Values of onset of strong absorption, reflectance at 589 nm and Poisson's ratio for 13 crystals with the cubic perovskite structure that contain oxygen. They were calculated in VASP with r2SCAN.

| crystal | onset of absorption above 10 per μm (eV) | reflectance at 589 nm (%) | Poisson's ratio |
|---|---|---|---|
| TiGeO3 | 3.177 | 27.9 | 0.30 |
| PbTiO3 | 3.056 | 24.8 | 0.27 |
| GeSiO3 | 3.787 | 20.4 | 0.26 |
| PbZrO3 | 3.600 | 20.0 | 0.29 |
| HfPbO3 | 3.666 | 19.2 | 0.28 |
| CaTiO3 | 3.187 | 18.5 | 0.25 |
| SnPbO3 | 3.951 | 17.6 | 0.27 |
| GdGaO3 | 4.620 | 14.8 | 0.27 |
| LaGaO3 | 4.696 | 14.2 | 0.26 |
| BaSnO3 | 5.484 | 14.1 | 0.23 |
| LaAlO3 | 5.189 | 13.0 | 0.23 |
| YAlO3 | 5.245 | 12.4 | 0.22 |
| SrSiO3 | 7.508 | 10.0 | 0.21 |

A higher Poisson's ratio mostly goes with a higher reflectance at 589 nm in this table. An example that breaks the trend is SnPbO3, whose Poisson's ratio of 0.27 is higher than the 0.26 of GeSiO3, but whose reflectance at 589 nm of 17.6 % is lower than the 20.4 % of GeSiO3. The 4 crystals that contain lead have a mean Poisson's ratio of 0.28. The others have a mean Poisson's ratio of 0.25. The Poisson's ratio of TiGeO3 is 0.30, the highest here. The Poisson's ratio of SrSiO3 is 0.21, the lowest here.